## Table of band gap and lattice parameter c for crystals of space group P-62m that contain nitrogen

Calculated values of band gap and lattice parameter c are given below for 13 crystals of space group P-62m that contain nitrogen. All were obtained with rev-vdW-DF2 in VASP 6.6.1.

```
crystal,band gap (eV),c (Å)
B6P5N,0.42,7.5348
GaInN2,0.31,7.0218
B6AsN5,0.77,6.6725
B6SbN5,0.00,6.6623
B6PN5,1.09,6.6416
GaBN2,2.33,6.5101
AlBN2,2.55,6.4312
InBN2,1.06,6.1942
Ga5BN6,1.72,6.1497
Al5BN6,2.22,5.8990
BSbN2,0.00,5.7302
GaPN2,0.00,5.4703
ScBN2,0.00,5.3612
```

The band gap and the lattice parameter c do not appear to be related in any clear way here. Of the crystals listed, B6P5N has the largest lattice parameter c, at 7.5348 Å, and ScBN2 the smallest, at 5.3612 Å.